# Calculated minimum direct gaps of crystals that contain antimony

The table lists the minimum direct gaps of 18 crystals that contain antimony, as calculated with PBE0@PBE in GPAW. The calculations were performed on structures previously relaxed at the PBE+D3(BJ) level. Unlike the other values, the mean atomic mass follows from the chemical formula.

```
crystal       structure  mean atomic mass (u)  minimum direct gap (eV)
Sb2I3Cl3           P31m                 91.32                      3.6
SbSBr              Pnma                 77.91                      3.2
Sb2S2IBr         Pmn2_1                 85.74                      3.1
BiSbI6             P312                136.52                      3.1
SrSbSe3             R-3                 89.26                      2.9
Sb4Se3SI4            Pm                105.30                      2.6
MgSbSe3             R-3                 76.60                      2.5
CdSbSe3            C2/m                 94.22                      2.0
TaSbBr8            P2/m                 94.19                      1.9
BiSbS3              R3m                 85.38                      1.3
Bi3SbTe3Se3          Pm                136.84                      1.3
BiSbTeSe2           R3m                123.26                      1.2
Sb2Te2S             R3m                106.16                      1.1
Bi3SbTe5Se           Pm                146.57                      1.0
Bi2Sb2Te4SeS         Cm                128.29                      1.0
Bi3SbTe6             Cm                151.43                      0.9
Bi3SbTe5Se           Cm                146.57                      0.9
Sb2Te2Se            R3m                115.54                      0.6
```

The mean atomic mass is mostly lower where the minimum direct gap is larger. An exception is formed by BiSbI6 and BiSbS3: the minimum direct gap of BiSbI6 (3.1 eV) is larger than that of BiSbS3 (1.3 eV), yet its mean atomic mass (136.52 u) is higher than that of BiSbS3 (85.38 u). The tendency is likewise not followed by Sb2I3Cl3 and MgSbSe3. The larger minimum direct gap is found for Sb2I3Cl3 (3.6 eV, compared with 2.5 eV for MgSbSe3), while the mean atomic mass of Sb2I3Cl3, 91.32 u, is higher than that of MgSbSe3, 76.60 u. The largest minimum direct gap in the table is found for Sb2I3Cl3 (3.6 eV), the smallest for Sb2Te2Se (0.6 eV). The 8 crystals that contain tellurium have a mean minimum direct gap of 1.0 eV, the others one of 2.6 eV.